## Table of density of states near the Fermi level and maximum atomic spin moment for point defects in crystals that contain strontium

Listed below are 10 point defects in crystals that contain strontium. Their density of states near the Fermi level and maximum atomic spin moment were calculated in the unnamed plane-wave code with r2SCAN. The structures used had been relaxed with PBEsol.

\begin{tabular}{lrrrr}
\hline
crystal & crystal structure & defect & DOS within 0.4 eV of the Fermi level (states/eV per atom) & max. spin moment of an atom (μB) \\
\hline
Sr3Fe2Cl2O5 & I4/mmm & 25\% Te & 0.3 & 3.5 \\
Sr3Fe2CuO6 & P4/mmm & O interstitial, cell of 49 atoms & 0.2 & 3.3 \\
Sr2TiFeO6 & P4/mmm & Pt-doped, cell of 40 atoms & 0.1 & 3.2 \\
SrFe2As2 & I4/mmm & As vacancy, cell of 24 atoms & 0.7 & 2.6 \\
Ba3SrCo4O12 & Pm & 12.5\% Fe & 0.3 & 2.1 \\
Sr2CrO4 & I4/mmm & Al-doped, cell of 35 atoms & 0.3 & 1.5 \\
Sr2ZrRuO6 & I4/m & Sr vacancy, cell of 29 atoms & 0.1 & 1.4 \\
Sr2HfRuO6 & I4/m & Na-doped, cell of 30 atoms & 0.2 & 1.3 \\
SrRuO3 & Imma & Ca-doped, cell of 30 atoms & 0.3 & 1.1 \\
Sr2NbRuO6 & I4/m & O vacancy (6-fold site), cell of 29 atoms & 0.3 & 0.9 \\
\hline
\end{tabular}

Density of states near the Fermi level shows no clear dependence on maximum atomic spin moment among these crystals. Crystals that contain iron (4 of them) average 3.1 μB in maximum atomic spin moment, against 1.4 μB for the others. Of all entries, Sr3Fe2Cl2O5 with 25% Te has the largest maximum atomic spin moment and the O vacancy in Sr2NbRuO6 the smallest maximum atomic spin moment, with 3.5 μB and 0.9 μB.